**Table of formation energy and lattice parameter a for crystals of the CsCl type**

For 12 crystals of the CsCl type, formation energy and lattice parameter a were computed at the PET-OMat-S level with UPET, as listed below.

```
crystal  formation energy (eV/atom)  a (Å)
VRh                           −0.17  3.040
AlAg                           0.03  3.224
GaNi                          −0.35  2.913
GaAg                           0.07  3.291
GaFe                          −0.04  2.894
KCl                           −2.03  3.837
MnW                            0.09  3.000
AlIn                           0.24  3.570
HfNb                           0.13  3.419
InAg                           0.04  3.511
SmCd                          −0.34  3.816
ZrAg                           0.01  3.447
```

The lattice parameter a is largest for KCl at 3.837 Å and smallest for GaFe at 2.894 Å. Knowing the lattice parameter a of an entry says little about its formation energy in this table. AlAg 3.224 Å, GaAg 3.291 Å, InAg 3.511 Å. The lattice parameter a increases at every step down the group.